# A table of shear modulus and density for crystals of space group Cm

Here we look at 10 crystals of space group Cm. For each of them the table gives the shear modulus and density, calculated with PET-OMAD-S in UPET 0.3.1. Whether all of these crystals can be made is a question that calculations of this kind leave open, and some of them exist only on paper.

| crystal | shear modulus (GPa) | density (g/cm³) |
|---|---|---|
| YScAl4N6 | 77.0 | 3.78 |
| Al5Sb4As | 29.9 | 4.16 |
| Si3Ge5Sn2 | 33.6 | 4.77 |
| Al2Ga3Sb4As | 28.9 | 4.98 |
| Cd4SeS3 | 16.1 | 5.07 |
| KNaAg4S3 | 12.4 | 5.19 |
| AlGaIn2Sb4 | 24.0 | 5.33 |
| Sb2As2Te5Se | 18.4 | 6.52 |
| Zr2Nb3C2N3 | 142.1 | 7.75 |
| PdWSi | 68.9 | 12.33 |

The density ranges from 3.78 g/cm³ for YScAl4N6 to 12.33 g/cm³ for PdWSi. No clear connection between the shear modulus and the density can be seen among the crystals listed. The mean density is 4.56 g/cm³ for the 4 crystals that contain aluminium, and 6.94 g/cm³ for those that do not.